Crystals that contain calcium, calculated band gap and effective hole mass

For 6 crystals that contain calcium, the band gap and effective hole mass were calculated with WC. The calculations were run in FLEUR, and the results are collected in the table. The crystal structures had been relaxed with PBE before these calculations.

```
crystal         structure  band gap (eV)  hole mass (mₑ)
Ca2PI                R-3m          1.621             0.7
CaTiO3   cubic perovskite          1.830             1.2
CaPbF4             P4/mmm          4.421             2.4
CaS             rock salt          2.262             0.5
CaGaGeH              P3m1          0.382             0.1
CaH2                 Pnma          2.857             1.8
```

Crystals with a larger effective hole mass tend to have a larger band gap as well. Ca2PI and CaS go against this. Although the effective hole mass of Ca2PI (0.7 mₑ) is larger than that of CaS (0.5 mₑ), a smaller band gap is obtained for Ca2PI: 1.621 eV against 2.262 eV. Among the listed crystals, the band gap is largest for CaPbF4, at 4.421 eV, and smallest for CaGaGeH, at 0.382 eV.